## Crystals that contain antimony: formation energy, bulk modulus and transverse speed of sound

This entry collects 11 crystals that contain antimony. For each one I list the formation energy, bulk modulus and transverse speed of sound, calculated in MACE at the MACE-MPA-0 level.

```
crystal         structure  formation energy (eV/atom)  bulk modulus (GPa)  transverse speed of sound (km/s)
Sr6Li2SbAsO12         R-3                     -2.5087                93.5                               3.2
Al8SbAs4PN2          Fmm2                     -0.4562                90.7                               2.9
ScSbO3                R3m                     -2.5549                83.9                               2.8
Y4Bi3Sb             Pm-3m                     -0.9708                53.4                               2.1
In2SbP              P-4m2                     -0.1390                49.2                               1.9
ZnSiBiSb       I2_12_12_1                      0.1320                47.0                               1.6
AlIn2Sb3            I-4m2                     -0.1277                43.6                               1.9
GaIn2Sb3               Cm                     -0.1272                43.4                               1.9
GaIn3Sb4             Amm2                     -0.1222                42.8                               1.9
In6Sb5As               Cm                     -0.1317                41.7                               1.8
Na2Mg2SbP              Cm                     -0.3888                26.8                               2.3
```

On the whole the formation energy falls as the transverse speed of sound rises, with some exceptions. One exception is GaIn3Sb4: its transverse speed of sound is higher than that of In6Sb5As (1.9 km/s against 1.8 km/s), yet its formation energy is higher (-0.1222 eV/atom against -0.1317 eV/atom). Taking only the 5 crystals that contain indium, I get a mean formation energy of -0.1296 eV/atom. The others give -1.1246 eV/atom. The formation energy of ZnSiBiSb, 0.1320 eV/atom, is the highest formation energy here, while that of ScSbO3, -2.5549 eV/atom, is the lowest formation energy.